**Results for films with (010) faces that contain cobalt: mean nearest-neighbour distance and surface energy**

This table collects the mean nearest-neighbour distance and surface energy of 11 films with (010) faces that contain cobalt. Each value was calculated in LAMMPS with EAM.

```
crystal        crystal structure    film  mean nearest-neighbour distance (Å)  surface energy (J/m²)
Al7Co(010)                  C2/m   7.1 Å                               2.6128                  1.394
CoCuAg(010)               P2_1/m   5.4 Å                               2.5137                  1.435
Fe3Co(010)                  Cmmm   5.9 Å                               2.4461                  1.605
Fe2Co(010)                  Fmmm   9.9 Å                               2.4411                  1.662
CoNi3Pd2(010)               Amm2   7.5 Å                               2.4971                  1.718
Fe3Co2Ni(010)               Cmmm  17.5 Å                               2.4450                  1.724
FeCo(010)                   Imma   4.0 Å                               2.4307                  1.766
FeCoNi(010)                 Imm2   8.8 Å                               2.4836                  1.848
CoNi2Pd(010)                C2/m   5.2 Å                               2.4794                  1.927
Co4Pd(010)                  Immm   7.1 Å                               2.5081                  1.979
CoNiPt(010)                 Imm2   8.9 Å                               2.5214                  2.410
```

- The surface energy ranges from 1.394 J/m² for Al7Co(010) to 2.410 J/m² for CoNiPt(010).
- Knowing the surface energy of a crystal in this table gives no clear indication of its mean nearest-neighbour distance.
- Averaged over the 5 crystals that contain nickel, the surface energy is 1.925 J/m². For the remaining crystals the mean is 1.640 J/m².